We calculated band gap and effective electron mass for 13 crystals of space group P3m1 that contain oxygen. The method was PBEsol and the program was VASP 6.6.1. The results are collected in the table below.

```
crystal         band gap (eV)  electron mass (mₑ)
LaInO3                    1.5                 0.3
LaYGa2O6                  1.2                 0.3
K3NaTeSO8                 2.5                 0.7
LaYAl2O6                  2.7                 0.4
LaYIn2O6                  1.5                 0.3
CaMgO2                    2.5                 0.5
Si2SnCO8                  2.7                 0.8
ZrSi2SnO8                 3.2                 1.3
LaY2GaO6                  2.0                 0.6
YSc3Al2O9                 2.9                 1.2
BaSr4Ta2Nb2O15            3.1                 0.8
SiSn3O8                   1.9                 0.4
WMoTeO9                   1.3                 0.6
```

Averaged over the 5 crystals that contain lanthanum, the effective electron mass is 0.4 mₑ. Averaged over all other crystals, it is 0.8 mₑ. Most crystals with a larger effective electron mass also have a larger band gap. This is a tendency, not a strict rule. The tendency does not hold everywhere. Take LaY2GaO6 and LaYAl2O6. The effective electron mass of LaY2GaO6 is 0.6 mₑ and that of LaYAl2O6 is 0.4 mₑ, so LaY2GaO6 has the larger effective electron mass. Even so, the band gap of LaY2GaO6 is smaller than that of LaYAl2O6, 2.0 eV compared with 2.7 eV.